Crystals that contain antimony: calculated band gaps

We calculated the band gaps of 10 crystals that contain antimony at the PBE+D3(BJ) level with GPAW 26.7.0. The values are listed in the table below. Structural relaxation had been carried out with r2SCAN before the present calculations. The mean atomic mass listed in the table is not a calculated quantity but follows directly from the chemical formula. As is usual for PBE+D3(BJ), the calculated band gaps are expected to be smaller than those obtained from measurement.

| crystal | mean atomic mass (u) | band gap (eV) |
|---|---|---|
| MgSb2O6 (P4_2/mnm) | 40.4 | 1.278 |
| Sn3Sb4 (P6_3/m) | 120.5 | 0.000 |
| Al2SbP (Pm) | 51.7 | 0.695 |
| Al5GaSb6 (Cm) | 77.9 | 0.997 |
| Al2GaInSb2As2 (Pm) | 79.0 | 0.000 |
| AlIn2Sb2As (F222) | 95.8 | 0.000 |
| AlGa3Sb3As (Cm) | 84.5 | 0.000 |
| Al6SbAs2P3 (Pm) | 43.9 | 0.671 |
| In3SbAsP (Imm2) | 95.4 | 0.000 |
| BiSbSe4 (Cmcm) | 107.8 | 0.272 |

With a mean atomic mass of 77.9 u for Al5GaSb6 and 79.0 u for Al2GaInSb2As2, the two crystals are almost equal in this respect, but the band gap is 0.997 eV for Al5GaSb6 and 0.000 eV for Al2GaInSb2As2. There is a general tendency for the band gap to decrease as the mean atomic mass increases. BiSbSe4 and Al2GaInSb2As2 depart from this trend: BiSbSe4 has the higher mean atomic mass (107.8 u against 79.0 u), yet its band gap is larger (0.272 eV against 0.000 eV). A mean band gap of 0.000 eV is found for the 3 crystals that contain indium, and a mean of 0.559 eV for all others.